All values below are calculated results, not measurements: volume per atom and density of 9 crystals of space group P6_3mc, obtained with PBEsol using VASP.

| crystal | volume per atom (Å³) | density (g/cm³) |
|---|---|---|
| K6ZnS4 | 28.1 | 2.301 |
| LiAlPBr | 23.9 | 2.514 |
| KMgSb | 38.8 | 2.642 |
| KCdSb | 38.4 | 3.943 |
| SiSn | 26.9 | 4.530 |
| CuS | 16.9 | 4.705 |
| NbInC2 | 15.2 | 6.311 |
| MoC | 11.7 | 7.660 |
| TlAuGe | 22.0 | 11.905 |

The largest volume per atom in the table belongs to KMgSb (38.8 Å³), the smallest to MoC (11.7 Å³). In most cases, the crystal with the higher density has the smaller volume per atom. KMgSb goes against this: its density is higher than that of K6ZnS4 (2.642 g/cm³ against 2.301 g/cm³), yet its volume per atom is larger (38.8 Å³ against 28.1 Å³). KMgSb has the larger volume per atom but is still denser than K6ZnS4, because its atoms are heavier on average: 61.72 u against 38.93 u. Density is mean atomic mass over volume per atom, and the mass difference outweighs the volume difference. Mean volume per atom: 35.1 Å³ for the 3 crystals that contain potassium, 19.4 Å³ for the remaining ones.